**A table of crystals of the WC type and their volume per atom and density**

This table collects 12 crystals of the WC type together with their volume per atom and density. The values come from calculations with PBE, run in VASP. The mean atomic mass only depends on which atoms are in the formula, so it is not part of the calculated results.

| crystal | mean atomic mass (u) | volume per atom (Å³) | density (g/cm³) |
|---|---|---|---|
| AgRh | 105.4 | 15.80 | 11.08 |
| AgPd | 107.1 | 16.43 | 10.83 |
| TiTa | 114.4 | 18.03 | 10.54 |
| GdO | 86.6 | 15.37 | 9.36 |
| AlRu | 64.0 | 14.13 | 7.52 |
| CdP | 71.7 | 19.33 | 6.16 |
| TiNi | 53.3 | 14.94 | 5.92 |
| CuP | 47.3 | 14.96 | 5.25 |
| SrO | 51.8 | 17.43 | 4.94 |
| SiSe | 53.5 | 20.23 | 4.39 |
| KI | 83.0 | 46.83 | 2.94 |
| BeS | 20.5 | 26.34 | 1.29 |

The highest density belongs to AgRh (11.08 g/cm³), and the lowest to BeS (1.29 g/cm³). As a general tendency, the mean atomic mass is higher where the density is higher. TiNi and KI go against this. With 5.92 g/cm³, TiNi has the higher density (for KI it is 2.94 g/cm³), but the mean atomic mass of TiNi, 53.3 u, is lower than that of KI, 83.0 u. KI has the heavier atoms but also the larger volume per atom, 46.83 Å³ compared with 14.94 Å³ for TiNi. The extra room explains why KI ends up the less dense of the two. We find the same kind of exception for AgRh and TiTa. With 11.08 g/cm³, AgRh has the higher density, while TiTa has 10.54 g/cm³. The mean atomic mass of AgRh, however, is lower: 105.4 u against 114.4 u for TiTa. Why is TiTa the less dense of the two, even though its atoms are heavier? Each atom takes up more room: 18.03 Å³ against 15.80 Å³ for AgRh. Density is the mean atomic mass divided by the volume per atom, so the extra room more than makes up for the extra mass.